For 12 crystals of three elements, the net spin moment per atom and density of states near the Fermi level were calculated with revPBE. The calculations were performed with SIESTA, and the results are collected in the table. Structural relaxation was carried out with PBEsol before the calculations reported here. Unlike the other columns, the mean atomic mass is not obtained from the calculations but from the formula of each crystal.

```
crystal,structure,mean atomic mass (u),net moment per atom (μB),DOS within 0.2 eV of the Fermi level (states/eV per atom)
MnCdTe2,P-3m1,106,1.198,0.31
BiFeO3,cubic perovskite,63,0.576,0.49
VAlO3,R32,25,0.400,0.51
TiNbO4,I-4m2,34,0.105,0.54
Co3RuSi4,R3,49,0.110,0.57
K2MoCl6,Fm-3m,43,0.222,0.57
CsMn2P2,I4/mmm,61,0.736,0.61
In2CoCu,P-6m2,88,0.244,0.64
CoPdSi,Amm2,64,0.228,0.72
FeCoO2,P4/mmm,37,1.749,0.79
CoPtW6,Pm-3,170,0.204,1.03
Mn2Fe5Co,Amm2,56,1.929,1.04
```

A systematic dependence of the density of states near the Fermi level on the net spin moment per atom cannot be identified from these data.